## A table of density of states near the Fermi level and work function for films that contain copper

The values in the following table, the density of states near the Fermi level and work function of 8 films that contain copper, were obtained from PBE calculations in SIESTA. The geometries were taken from an earlier relaxation with LDA, a method different from the one used here.

| crystal | crystal structure | film | DOS within 0.2 eV of the Fermi level (states/eV per atom) | work function (eV) |
|---|---|---|---|---|
| Co4Cu(001) | Immm | 6.1 Å | 0.9 | 4.01 |
| CuPt(10-11) | R-3m | 9.2 Å | 0.7 | 5.18 |
| TiNiCu(110) | I4mm | 6.5 Å | 0.7 | 4.23 |
| CuSe2(001) | Pa-3 | 9.0 Å | 0.6 | 5.08 |
| InNiCu(11-20) | P3m1 | 6.3 Å | 0.5 | 4.37 |
| Al4CuRu(11-20) | R-3m | 8.1 Å | 0.5 | 4.19 |
| CuSn(10-10) | NiAs type | 14.1 Å | 0.4 | 4.18 |
| Al5Ni2Cu2Pt(11-20) | P3m1 | 7.9 Å | 0.4 | 4.38 |

The work function does not follow the density of states near the Fermi level in any clear way here.